The gap between filled and empty levels and defect formation energy of point defects in crystals that contain oxygen from calculation

Calculations with Quantum ESPRESSO at the PBEsol level supply the gap between filled and empty levels and defect formation energy of the 6 point defects in crystals that contain oxygen assembled in the table.

```
crystal     crystal structure                                      defect  gap between filled and empty levels (eV)  defect formation energy (eV)
SiGeSn2O8                Cmm2  Sn vacancy (site 1 of 2), cell of 23 atoms                                       0.0                        10.965
Al3GaO6                    R3                Ga vacancy, cell of 39 atoms                                       0.0                         9.075
Ba3In2SeO5             P4/mmm           Cu interstitial, cell of 34 atoms                                       0.0                         1.958
Y2TaNbO8                   C2            H interstitial, cell of 25 atoms                                       0.1                         1.514
GaInO3                    R-3         Ga-on-In antisite, cell of 40 atoms                                       1.7                        -0.467
AlGaO3                    R3c         Al-on-Ga antisite, cell of 40 atoms                                       4.0                        -2.866
```

On the whole, the defect formation energy and the gap between filled and empty levels move in opposite directions: where the defect formation energy is higher, the gap between filled and empty levels is usually smaller. The 3 crystals that contain gallium have a mean gap between filled and empty levels of 1.9 eV, compared with 0.0 eV for the remainder.

Throughout, the defects are taken to be neutral, and their energies are referred to the pure elements with which atoms are exchanged.